**Calculated elastic constant C33 and transverse speed of sound of crystals of two elements**

Below are 10 crystals of two elements with their elastic constant C33 and transverse speed of sound. All values come from EAM calculations run in LAMMPS.

```json
[
  {"crystal": "Ta3W", "structure": "P4/mmm", "C33 (GPa)": 291.0, "transverse speed of sound (km/s)": 2.18},
  {"crystal": "FePd", "structure": "NiAs type", "C33 (GPa)": 229.1, "transverse speed of sound (km/s)": 2.15},
  {"crystal": "TaMo2", "structure": "P-3m1", "C33 (GPa)": 394.3, "transverse speed of sound (km/s)": 2.86},
  {"crystal": "Ta8Pd", "structure": "I4/mmm", "C33 (GPa)": 239.7, "transverse speed of sound (km/s)": 1.99},
  {"crystal": "FeMo2", "structure": "P-3m1", "C33 (GPa)": 351.9, "transverse speed of sound (km/s)": 3.24},
  {"crystal": "NiMo2", "structure": "I4/mcm", "C33 (GPa)": 375.3, "transverse speed of sound (km/s)": 3.62},
  {"crystal": "Ni8W", "structure": "I4/mmm", "C33 (GPa)": 229.1, "transverse speed of sound (km/s)": 2.59},
  {"crystal": "AlAg", "structure": "P4/mmm", "C33 (GPa)": 122.2, "transverse speed of sound (km/s)": 2.09},
  {"crystal": "CoAg", "structure": "NiAs type", "C33 (GPa)": 231.7, "transverse speed of sound (km/s)": 2.26},
  {"crystal": "CoAg2", "structure": "I4/mmm", "C33 (GPa)": 160.1, "transverse speed of sound (km/s)": 2.17}
]
```

Of all entries, TaMo2 reaches the highest elastic constant C33 with 394.3 GPa, while AlAg stays at 122.2 GPa, the lowest value listed. The elastic constant C33 and the transverse speed of sound tend to rise together: where the elastic constant C33 is higher, the transverse speed of sound is usually higher. Ta8Pd goes against this tendency. Its elastic constant C33 is higher than that of CoAg2 (239.7 GPa against 160.1 GPa), yet its transverse speed of sound is lower (1.99 km/s against 2.17 km/s). The mean elastic constant C33 is 373.8 GPa for the 3 crystals that contain molybdenum and 214.7 GPa for all others.